Below are change in volume per atom, distance to the site's neighbours and maximum gap near the Fermi level for 9 point defects in crystals that contain lead. All values come from LDA calculations run in VASP.

```json
[
  {"crystal": "Pb4Te2SeS", "crystal structure": "R3m", "defect": "6.25% Al", "change in volume (%)": -1.8, "mean distance to neighbours (Å)": 2.79, "max. gap near the Fermi level (eV)": 0.257},
  {"crystal": "PbO2", "crystal structure": "Pa-3", "defect": "25% Ge", "change in volume (%)": -9.0, "mean distance to neighbours (Å)": 1.92, "max. gap near the Fermi level (eV)": 1.327},
  {"crystal": "ZrTi2Pb3O9", "crystal structure": "Pmm2", "defect": "N-doped, cell of 30 atoms", "change in volume (%)": 1.2, "mean distance to neighbours (Å)": 2.07, "max. gap near the Fermi level (eV)": 1.439},
  {"crystal": "PbO", "crystal structure": "P6_3mc", "defect": "Bi-doped, cell of 32 atoms", "change in volume (%)": -0.5, "mean distance to neighbours (Å)": 2.21, "max. gap near the Fermi level (eV)": 1.235},
  {"crystal": "ZrTiPb2O6", "crystal structure": "P4mm", "defect": "V-doped, cell of 40 atoms", "change in volume (%)": -0.5, "mean distance to neighbours (Å)": 1.95, "max. gap near the Fermi level (eV)": 1.094},
  {"crystal": "PbSe", "crystal structure": "rock salt", "defect": "25% I", "change in volume (%)": 6.5, "mean distance to neighbours (Å)": 3.15, "max. gap near the Fermi level (eV)": 0.285},
  {"crystal": "PbTe", "crystal structure": "rock salt", "defect": "6.25% Sb", "change in volume (%)": -0.4, "mean distance to neighbours (Å)": 3.11, "max. gap near the Fermi level (eV)": 0.349},
  {"crystal": "SnPbBi2O6", "crystal structure": "R3", "defect": "Zr-doped, cell of 40 atoms", "change in volume (%)": -0.1, "mean distance to neighbours (Å)": 2.12, "max. gap near the Fermi level (eV)": 2.073},
  {"crystal": "Cd4PbSe5", "crystal structure": "Imm2", "defect": "25% Al", "change in volume (%)": -6.8, "mean distance to neighbours (Å)": 2.42, "max. gap near the Fermi level (eV)": 0.334}
]
```

Crystals with larger distances to the site's neighbours mostly have smaller maximum gaps near the Fermi level. The trend does not always hold. Zr-doped SnPbBi2O6 has a larger distance to the site's neighbours than PbO2 with 25% Ge (2.12 Å against 1.92 Å), yet its maximum gap near the Fermi level is larger: 2.073 eV compared with 1.327 eV. The largest maximum gap near the Fermi level belongs to Zr-doped SnPbBi2O6 with 2.073 eV, the smallest maximum gap near the Fermi level to Pb4Te2SeS with 6.25% Al with 0.257 eV.